The values in the table are the ionisation energy, electron affinity and minimum direct gap of 11 films with (100) faces that contain oxygen, each calculated with SCAN in VASP 6.6.1. All crystal structures had been relaxed beforehand using PBEsol.

```
crystal,crystal structure,film,ionisation energy (eV),electron affinity (eV),minimum direct gap (eV)
BaBiBrO2(100),I4mm,6.1 Å,4.925,3.103,2.0
Bi2SO2(100),I4/mmm,3.8 Å,5.216,3.385,1.9
AlIn2Cu3O6(100),C2/m,7.0 Å,5.736,5.515,0.4
CsCNO(100),Pnma,11.7 Å,6.115,1.157,5.0
La3Ga3Se2O7(100),–,"8 Å, Se at the surface",6.171,4.690,1.5
KIO3(100),P2_1/m,8.3 Å,6.567,2.742,3.9
Zr3Se2O4(100),–,"8 Å, Se at the surface",6.744,4.547,2.4
GaInO3(100),C2/m,19.0 Å,7.020,4.697,2.4
HfO2(100),Pca2_1,10.4 Å,7.523,2.955,4.6
ZrGeO4(100),Cmmm,13.1 Å,8.194,6.595,1.6
SiO2(100),P4_12_12,5.0 Å,9.008,2.643,6.4
```

The minimum direct gap ranged from 0.4 eV for AlIn2Cu3O6(100) to 6.4 eV for SiO2(100). The minimum direct gap and the electron affinity tended to move in opposite directions in this table. The tendency did not hold for GaInO3(100) and Bi2SO2(100). Although GaInO3(100) had the larger minimum direct gap, 2.4 eV against 1.9 eV, its electron affinity was larger (4.697 eV against 3.385 eV).